## Table of mean nearest-neighbour distance, elastic constant C33 and transverse speed of sound for crystals that contain magnesium

Listed below are 12 crystals that contain magnesium with their mean nearest-neighbour distance, elastic constant C33 and transverse speed of sound. All values were calculated with PET-OMat-S in UPET.

```
crystal	structure	mean nearest-neighbour distance (Å)	C33 (GPa)	transverse speed of sound (km/s)
Mg2SiGeO6	R3	1.8669	299.40	4.9
MgCdCo2O4	P3m1	2.0226	169.75	2.3
MgVN2	P6_3/mmc	2.0754	488.60	5.5
MgCo4S6	R-3	2.2882	202.35	3.5
Mg2ZnCdS4	P3m1	2.4406	96.51	2.5
MgCdAsCl	P3m1	2.5731	41.19	1.7
MgCu2GeTe4	I-4	2.6258	60.59	1.9
Mg2Cd4Te3S3	P3m1	2.6345	71.10	1.8
Mg2PtSn	P6_3/mmc	2.7240	149.08	2.1
MgPb2Se2S	P3m1	2.8899	81.98	1.9
Y4MgScRu2	R-3m	3.0502	85.85	1.4
MgPb3	P-6m2	3.3401	55.32	0.7
```

The transverse speed of sound ranges from 0.7 km/s for MgPb3 to 5.5 km/s for MgVN2. A tendency can be seen for the elastic constant C33 to be higher where the transverse speed of sound is higher. This does not hold for MgCu2GeTe4 and Y4MgScRu2. The transverse speed of sound of MgCu2GeTe4 is higher (1.9 km/s against 1.4 km/s), but its elastic constant C33 is lower, at 60.59 GPa against 85.85 GPa.